For this sheet I ran mBEEF calculations in VASP 6.6.1 on 10 crystals that contain sulfur. The table gives the resulting effective electron mass and minimum direct gap. The structures used here had already been relaxed with HSE06. I did not calculate the mean atomic mass. It is fixed by the chemical formula alone. Calculations of this kind do not show whether all of these crystals can be made, and some exist only on paper.

\begin{tabular}{lrrr}
\hline
crystal & electron mass (mₑ) & minimum direct gap (eV) & mean atomic mass (u) \\
\hline
ZnHg2PbS4 (R3m) & 0.18 & 0.89 & 100 \\
AgSbS (Pnma) & 0.09 & 0.47 & 87 \\
Zn2Cd2SeS3 (R3m) & 0.18 & 1.90 & 66 \\
In2S3 (Cc) & 0.28 & 2.35 & 65 \\
CuInS2 (R-3m) & 0.24 & 1.74 & 61 \\
YCuS2 (R-3m) & 0.75 & 2.81 & 54 \\
Cu2SiSeS2 (Imm2) & 0.36 & 0.71 & 50 \\
GaCuS2 (R-3m) & 0.34 & 1.76 & 49 \\
ScCuS2 (R-3m) & 0.85 & 2.27 & 43 \\
AlCuS2 (R-3m) & 0.41 & 2.50 & 39 \\
\hline
\end{tabular}

Among these crystals, the effective electron mass of ScCuS2 is largest, at 0.85 mₑ, while that of AgSbS is smallest, at 0.09 mₑ. In most cases, the crystal with the larger effective electron mass has the lower mean atomic mass. I note an exception in YCuS2 and GaCuS2: YCuS2 has the larger effective electron mass (0.75 mₑ, against 0.34 mₑ for GaCuS2), while its mean atomic mass of 54 u is higher than the 49 u of GaCuS2. Split into two groups, the table gives a mean effective electron mass of 0.49 mₑ for the 6 crystals that contain copper and 0.18 mₑ for all others.